This table gathers calculated values of the ionisation energy, minimum direct gap and electron affinity for 17 films with (10-10) faces. All of them come from HSE06 calculations run in VASP. These calculations start from structures relaxed in a preceding step with PBEsol.

| crystal | crystal structure | film | ionisation energy (eV) | minimum direct gap (eV) | electron affinity (eV) |
|---|---|---|---|---|---|
| AlN(10-10) | wurtzite | 10.8 Å | 6.50 | 3.948 | 2.641 |
| Li3P(10-10) | P6_3/mmc | 7.3 Å | 4.04 | 0.991 | 3.051 |
| Mg2ZnO3(10-10) | P-3m1 | 10.4 Å | 4.90 | 1.193 | 3.717 |
| BP(10-10) | wurtzite | 8.3 Å | 5.58 | 2.585 | 4.136 |
| Al2S3(10-10) | R-3c | 3.5 Å | 7.03 | 4.081 | 2.951 |
| Sn3N4(10-10) | P6_3/m | 7.6 Å | 6.43 | 0.875 | 6.012 |
| HgTe(10-10) | wurtzite | 12.0 Å | 5.25 | 0.994 | 4.258 |
| SnC(10-10) | wurtzite | 12.3 Å, H-capped | 4.96 | 2.628 | 2.330 |
| Sn3Te2Se(10-10) | P-3m1 | 7.6 Å | 5.11 | 0.952 | 4.299 |
| Zn3TeS2(10-10) | – | 10 Å, Te at the surface | 4.79 | 1.772 | 3.019 |
| Ge(10-10) | P6_3/mmc | 13.9 Å, H-capped | 4.60 | 1.252 | 3.449 |
| Zn3TeSe2(10-10) | – | 10 Å, Te at the surface | 5.32 | 2.090 | 3.230 |
| ScGaO3(10-10) | P6_3/mmc | 11.4 Å | 5.83 | 3.153 | 3.223 |
| AlAs(10-10) | wurtzite | 10.4 Å | 5.80 | 2.406 | 3.549 |
| MgZnSe2(10-10) | P6_3mc | 3.5 Å | 6.58 | 3.597 | 2.979 |
| Al5GaN6(10-10) | – | 9 Å, Al at the surface | 6.68 | 4.090 | 2.587 |
| SiGe5C6(10-10) | P31m | 14.3 Å | 4.83 | 1.218 | 4.132 |

- The two properties tend to move in opposite directions: where the electron affinity is larger, the minimum direct gap is usually smaller.
- The comparison between BP(10-10) and Li3P(10-10) departs from this pattern, since BP(10-10) has the larger electron affinity, 4.136 eV against 3.051 eV, while its minimum direct gap is larger, 2.585 eV against 0.991 eV.
- For Zn3TeS2(10-10) and MgZnSe2(10-10), the electron affinity is almost equal, at 3.019 eV and 2.979 eV, whereas the minimum direct gap is clearly different, at 1.772 eV and 3.597 eV.